## Surface energy, work function and density of states near the Fermi level for a set of films with (010) faces that contain silicon

Please find below the surface energy, work function and density of states near the Fermi level of 10 films with (010) faces that contain silicon, which I calculated with PBEsol in VASP.

```
crystal        crystal structure    film  surface energy (J/m²)  work function (eV)  DOS within 0.2 eV of the Fermi level (states/eV per atom)
NiPtSi2(010)              Pmn2_1  10.7 Å                  2.027                 4.9                                                      0.340
NiSi(010)                   Pmmn  16.4 Å                  1.914                 4.9                                                      0.305
NiPdSi2(010)              Pmn2_1  21.5 Å                  1.935                 4.8                                                      0.347
Fe2SiGe(010)              Pmn2_1  11.0 Å                  2.254                 4.8                                                      0.719
Si2Ge3Pb(010)               Imm2  18.3 Å                  1.047                 4.7                                                      0.174
TiCoSi(010)                 Pnma   5.5 Å                  2.735                 4.5                                                      0.771
W3MoSi8(010)                Cmmm   3.9 Å                  2.660                 4.5                                                      1.089
W3Si5Ge(010)                Fmm2  20.5 Å                  2.593                 4.4                                                      0.367
ZrTiSi2(010)              Pmc2_1   5.1 Å                  2.493                 4.0                                                      1.182
TiSiGe(010)                 Fdd2   8.6 Å                  1.970                 4.0                                                      0.889
```

The work function and the density of states near the Fermi level tend to move in opposite directions: crystals with a larger work function mostly show a lower density of states near the Fermi level. An exception can be seen in NiPtSi2(010), whose work function (4.9 eV) is larger than that of Si2Ge3Pb(010) (4.7 eV), while its density of states near the Fermi level (0.340 states/eV per atom) is higher than that of Si2Ge3Pb(010) (0.174 states/eV per atom). The density of states near the Fermi level is highest for ZrTiSi2(010) and lowest for Si2Ge3Pb(010), at 1.182 states/eV per atom and 0.174 states/eV per atom. The 3 crystals that contain titanium have a mean density of states near the Fermi level of 0.947 states/eV per atom, the others one of 0.477 states/eV per atom.